## Calculated band gap and mean nearest-neighbour distance of crystals of space group C2

Calculations with PBEsol in Quantum ESPRESSO 7.5 gave the band gap and mean nearest-neighbour distance of 9 crystals of space group C2. The table shows the results. The mean atomic mass is not a calculated result. It follows from the formula.

```
crystal        mean atomic mass (u)  band gap (eV)  mean nearest-neighbour distance (Å)
ZrHfTi2Si4Ge4                  64.0           0.00                                2.621
TiWSi2Ge2                      72.2           0.00                                2.542
Si4Sn                          46.2           0.43                                2.398
Si4Ge                          37.0           0.45                                2.360
NbMoCN                         53.7           0.00                                2.172
Ga3In2As2N3                    63.1           0.00                                2.102
LaYTa2O8                       59.8           3.95                                1.978
HfTiO4                         48.4           2.54                                1.933
Ta2AsPO10                      44.8           3.67                                1.709
```

Of all crystals here, ZrHfTi2Si4Ge4 has the largest mean nearest-neighbour distance, with 2.621 Å. At the other end is Ta2AsPO10, with 1.709 Å. Crystals with a larger mean nearest-neighbour distance mostly have a smaller band gap. Si4Sn and Ga3In2As2N3 go against this trend. Si4Sn has the larger mean nearest-neighbour distance of the two, 2.398 Å against 2.102 Å. Yet its band gap is larger: 0.43 eV against 0.00 eV. Band gaps calculated with PBEsol are usually smaller than measured ones.